**Films that contain silicon: maximum atomic spin moment and density of states near the Fermi level**

We calculated the maximum atomic spin moment and density of states near the Fermi level of 10 films that contain silicon. The method was PBEsol, and the program was CP2K.

```
crystal              crystal structure                     film  max. spin moment of an atom (μB)  DOS within 0.2 eV of the Fermi level (states/eV per atom)
LaMnSi2(001)                      Cmcm                    8.0 Å                              3.28                                                      0.616
CoRuSiGe(100)                     P2_1                    9.2 Å                              0.00                                                      0.524
NbCrSi4(0001)                        –   9 Å, Cr at the surface                              3.08                                                      0.530
Co3Ru3Si3Ge2Pb(100)                  –  14 Å, Pb at the surface                              0.67                                                      0.568
VW2Si6(010)                       Immm                    3.9 Å                              1.10                                                      1.114
MnCoRhSi(110)                        –   8 Å, Rh at the surface                              3.93                                                      0.525
La2Ni2SiC3(010)                      –   9 Å, Si at the surface                              0.00                                                      0.643
ZrTiCoSi2(100)                   I-4m2                    3.8 Å                              0.00                                                      0.942
VSi2(0001)                      P6_422                    8.4 Å                              1.29                                                      0.613
MnCo2Si(110)                         –   8 Å, Co at the surface                              3.69                                                      0.658
```

No clear trend links the density of states near the Fermi level to the maximum atomic spin moment here. Averaged over the 3 crystals that contain manganese, the maximum atomic spin moment is 3.63 μB. Averaged over the rest, it is 0.88 μB.